We calculated the band gaps of 14 crystals that contain iodine with r2SCAN, using GPAW, and collect the values below. Before these calculations, all structures were relaxed with a different method, PBEsol. The mean atomic mass listed here is derived from the formula rather than calculated.

```json
[
  {"crystal": "Nb2Se8I", "structure": "I422", "mean atomic mass (u)": 85.86, "band gap (eV)": 0.0},
  {"crystal": "LiCuI2", "structure": "Pmn2_1", "mean atomic mass (u)": 81.07, "band gap (eV)": 2.5},
  {"crystal": "Cs3I2Br", "structure": "P4/mmm", "mean atomic mass (u)": 122.07, "band gap (eV)": 4.6},
  {"crystal": "CsRbHfI6", "structure": "F-43m", "mean atomic mass (u)": 128.70, "band gap (eV)": 2.4},
  {"crystal": "RbTlPtI6", "structure": "F-43m", "mean atomic mass (u)": 138.48, "band gap (eV)": 0.4},
  {"crystal": "CsGeI2Br", "structure": "Cm", "mean atomic mass (u)": 107.85, "band gap (eV)": 0.8},
  {"crystal": "Tl3I2Br", "structure": "P4/mmm", "mean atomic mass (u)": 157.81, "band gap (eV)": 1.8},
  {"crystal": "Cu3IO", "structure": "Pm-3m", "mean atomic mass (u)": 66.71, "band gap (eV)": 0.0},
  {"crystal": "K3I2Br", "structure": "P4/mmm", "mean atomic mass (u)": 75.17, "band gap (eV)": 4.0},
  {"crystal": "Li2IBr", "structure": "P4/mmm", "mean atomic mass (u)": 55.17, "band gap (eV)": 5.3},
  {"crystal": "KTlI2", "structure": "P-3m1", "mean atomic mass (u)": 124.32, "band gap (eV)": 3.3},
  {"crystal": "Cu2IN", "structure": "C2", "mean atomic mass (u)": 67.00, "band gap (eV)": 0.0},
  {"crystal": "NaTlI2", "structure": "P4/mmm", "mean atomic mass (u)": 120.29, "band gap (eV)": 2.3},
  {"crystal": "CuAgI2", "structure": "P-4m2", "mean atomic mass (u)": 106.30, "band gap (eV)": 1.6}
]
```

Sorting the crystals by mean atomic mass gives no recognizable pattern in the band gap. The mean band gap is 3.3 eV for the 5 crystals that contain bromine and 1.4 eV for the remaining ones. Cs3I2Br and NaTlI2 have nearly the same mean atomic mass, 122.07 u and 120.29 u, but clearly different band gaps, 4.6 eV and 2.3 eV.